### Gap between filled and empty levels and substitution energy of nitrogen-doped crystals that contain phosphorus

This table contains calculated values of gap between filled and empty levels and substitution energy for 8 nitrogen-doped crystals that contain phosphorus. All calculations were done in Quantum ESPRESSO using PBEsol.

```
crystal      crystal structure                     defect  gap between filled and empty levels (eV)  substitution energy (eV)
GaAlP2                   P-4m2  N-doped, cell of 32 atoms                                     1.132                    -0.016
AlGa2InP4                P-4m2  N-doped, cell of 32 atoms                                     0.720                     0.268
Na2PHO4                   P2_1  N-doped, cell of 32 atoms                                     0.603                     5.339
Ba3Sr3P4O16               C2/m  N-doped, cell of 26 atoms                                     0.420                     5.230
In2PO5                     P-1  N-doped, cell of 32 atoms                                     0.351                     4.336
GaInSbP                   P3m1  N-doped, cell of 32 atoms                                     0.000                     1.108
Ga2InAsP2                 P3m1  N-doped, cell of 24 atoms                                     0.000                     1.374
Y4ZnP4O                  P-43m  N-doped, cell of 40 atoms                                     0.000                     4.048
```

The values show no clear connection between substitution energy and gap between filled and empty levels. Only neutral defects are considered, with energies given for exchange of atoms with the pure elements.